We calculate the maximum gap near the Fermi level and maximum atomic spin moment of 9 point defects in crystals that contain aluminium with HSE06 in VASP, and the following table reports the results. The geometries rest on LDA, with which we relax each crystal before the calculations reported here.

```
crystal    crystal structure                                             defect  max. gap near the Fermi level (eV)  max. spin moment of an atom (μB)
AlB3As2P2                R3m  Al-on-As antisite (3-fold site), cell of 32 atoms                                0.59                              0.00
Al2CdTe4                 I-4                         Sb-doped, cell of 35 atoms                                0.87                              0.22
AlSb             zinc blende                       Al vacancy, cell of 31 atoms                                1.00                              0.23
Al5InN6                 P3m1                                            5.56% C                                1.23                              0.30
ScAl5N6                   R3          N vacancy (site 2 of 4), cell of 23 atoms                                1.52                              0.28
Al2AsP                 P-4m2                        P vacancy, cell of 63 atoms                                1.70                              0.01
GaAl3N4                 P3m1         Al vacancy (site 1 of 3), cell of 31 atoms                                1.72                              0.53
AlBN2                      –                  Ge-doped, sheet, cell of 32 atoms                                2.26                              0.18
Al2O3                   R-3c                         Zn-doped, cell of 40 atoms                                7.05                              0.13
```

The maximum atomic spin moment does not follow the maximum gap near the Fermi level in any evident way here. The P vacancy in Al2AsP and the Al vacancy in GaAl3N4 have nearly the same maximum gap near the Fermi level, 1.70 eV and 1.72 eV, yet their maximum atomic spin moment differs clearly: 0.01 μB against 0.53 μB. For the maximum gap near the Fermi level, Zn-doped Al2O3 marks the upper end of the table at 7.05 eV, and the Al-on-As antisite in AlB3As2P2 marks the lower end at 0.59 eV.